Calculated with PBEsol in the unnamed code, the shear modulus and elastic constant C33 of 8 crystals of two elements are collected in the table below.

```
crystal          shear modulus (GPa)  C33 (GPa)
TaN (P6_3/mmc)                 229.8      819.5
VCu3 (P4/mmm)                   60.7      252.1
FeBi2 (I4/mcm)                  26.5      128.5
TiCu2 (P6/mmm)                  65.2      257.3
Nb3Se4 (P6_3/m)                 50.3      178.3
AlNi2 (I4/mmm)                  52.8      215.2
SiSn (R-3m)                     20.3      114.1
RuGe2 (I4/mcm)                  82.0      304.2
```

At 229.8 GPa, the shear modulus of TaN is the highest in the set. That of SiSn, 20.3 GPa, is the lowest. Here the shear modulus and the elastic constant C33 put the crystals in one and the same order.